The mean nearest-neighbour distance and density of states near the Fermi level of crystals of three elements

Using VASP at the PBE level, the mean nearest-neighbour distance and density of states near the Fermi level were worked out for 6 crystals of three elements, as the table shows.

```
crystal	mean nearest-neighbour distance (Å)	DOS within 0.2 eV of the Fermi level (states/eV per atom)
Lu2Zr3Al3 (Amm2)	3.0144	0.82
Ti2SiGe (P4/mmm)	2.7375	0.62
AgRh3B4 (Pmm2)	2.0721	0.60
TaNb2N3 (I4/mmm)	2.1773	0.46
Al3NiCu (P-3m1)	2.4372	0.19
ZrBrCl (P4/nmm)	2.7961	1.60
```

Among these crystals, ZrBrCl had the highest density of states near the Fermi level, at 1.60 states/eV per atom, and Al3NiCu the lowest, at 0.19 states/eV per atom. Broadly, the crystals with the larger mean nearest-neighbour distances were also those with the higher densities of states near the Fermi level. Not every pair followed this tendency. Al3NiCu had the larger mean nearest-neighbour distance (2.4372 Å against 2.0721 Å for AgRh3B4), yet its density of states near the Fermi level was lower: 0.19 states/eV per atom against 0.60 states/eV per atom.